Calculations with r2SCAN in VASP 6.6.1 gave lattice parameters a for 7 crystals with the rock-salt structure that contain chlorine, as tabulated below. Unlike the other columns, mean atomic mass follows from the formula alone.

```
crystal,mean atomic mass (u),a (Å)
HCl,18.23,4.536
RbCl,60.46,6.619
AlCl,31.22,6.089
LiCl,21.20,5.087
SrCl,61.54,6.002
NaCl,29.22,5.594
KCl,37.27,6.298
```

Of all entries, RbCl shows the largest lattice parameter a and HCl the smallest: 6.619 Å against 4.536 Å. Mean atomic mass generally follows lattice parameter a: crystals whose lattice parameter a is larger mostly have a higher mean atomic mass.

An exception: KCl has a lattice parameter a of 6.298 Å against 6.002 Å for SrCl, so the larger value, but a mean atomic mass of 37.27 u against 61.54 u, which is lower. Replacing one element by the next heavier one in its group raises lattice parameter a each time: LiCl 5.087 Å, NaCl 5.594 Å, KCl 6.298 Å, RbCl 6.619 Å.